# Computed linear thermal expansion coefficient at 300 K, longitudinal speed of sound and heat capacity at 300 K for crystals of space group Cm that contain nitrogen

For 6 crystals of space group Cm that contain nitrogen, the linear thermal expansion coefficient at 300 K, longitudinal speed of sound and heat capacity at 300 K were calculated with r2SCAN using VASP, and the results are collected below.

\begin{tabular}{lrrr}
\hline
crystal & linear thermal expansion at 300 K (×10⁻⁶/K) & longitudinal speed of sound (km/s) & isobaric heat capacity at 300 K (J/(K·mol of atoms)) \\
\hline
GaAl3N4 & 3 & 9.690 & 16 \\
GaAlN2 & 3 & 8.779 & 16 \\
Ga3AlN4 & 3 & 8.087 & 17 \\
Ga3InN4 & 4 & 6.876 & 18 \\
GaInN2 & 4 & 6.359 & 19 \\
GaIn3N4 & 4 & 5.926 & 19 \\
\hline
\end{tabular}

The highest longitudinal speed of sound in the table belongs to GaAl3N4 (9.690 km/s), the lowest longitudinal speed of sound to GaIn3N4 (5.926 km/s). Across the table, a higher heat capacity at 300 K generally occurs with a lower longitudinal speed of sound. The mean longitudinal speed of sound is 8.852 km/s among the 3 crystals that contain aluminium and 6.387 km/s among the rest.